### Minimum direct gap, effective hole mass and effective electron mass of crystals that contain scandium

The minimum direct gap, effective hole mass and effective electron mass below are computed values. We got them with PBE in SIESTA, for 13 crystals that contain scandium. One thing to know: the crystal structures came from an earlier relaxation with PBEsol. The mean atomic mass isn't a calculated result. It follows straight from the formula.

\begin{tabular}{lrrrr}
\hline
crystal & mean atomic mass (u) & minimum direct gap (eV) & hole mass (mₑ) & electron mass (mₑ) \\
\hline
Sc2ZrPbO6 (R32) & 48.43 & 2.341 & 2.66 & 0.76 \\
ScGaSi2O7 (C2) & 25.71 & 4.170 & 2.22 & 0.66 \\
LaSc2BiO6 (P-3m1) & 53.38 & 2.194 & 1.58 & 0.53 \\
Sc2AlBiO6 (Cm) & 42.19 & 2.272 & 1.18 & 1.07 \\
LaSc2InO6 (R32) & 43.96 & 2.312 & 0.81 & 0.48 \\
ScAl2GaN4 (R-3m) & 28.08 & 2.219 & 0.69 & 0.47 \\
ScAl2InN4 (R-3m) & 33.72 & 2.389 & 0.68 & 0.48 \\
ScAl6GaN8 (C2/m) & 24.29 & 2.905 & 0.55 & 0.64 \\
Y6ScInN8 (C2/m) & 50.33 & 0.708 & 0.51 & 0.26 \\
Sc5InN6 (C2/m) & 35.30 & 1.234 & 0.48 & 0.31 \\
Sc4GaN5 (C2/m) & 31.96 & 1.276 & 0.44 & 0.30 \\
Sc4InN5 (R-3m) & 36.47 & 1.403 & 0.40 & 0.37 \\
Sc5GaN6 (P-6m2) & 31.55 & 1.583 & 0.31 & 0.52 \\
\hline
\end{tabular}

Put the effective electron mass next to the minimum direct gap. Mostly, when one goes up, so does the other. The trend isn't perfect. Compare Sc2AlBiO6 with ScAl2InN4. Effective electron mass: 1.07 mₑ and 0.48 mₑ. Minimum direct gap: 2.272 eV and 2.389 eV. So Sc2AlBiO6 has the larger effective electron mass, but its minimum direct gap is smaller. One more case is LaSc2BiO6 against LaSc2InO6. The effective electron mass goes 0.53 mₑ for LaSc2BiO6 and 0.48 mₑ for LaSc2InO6. The minimum direct gap goes 2.194 eV for LaSc2BiO6 and 2.312 eV for LaSc2InO6. So LaSc2BiO6 has the larger effective electron mass, but its minimum direct gap is smaller.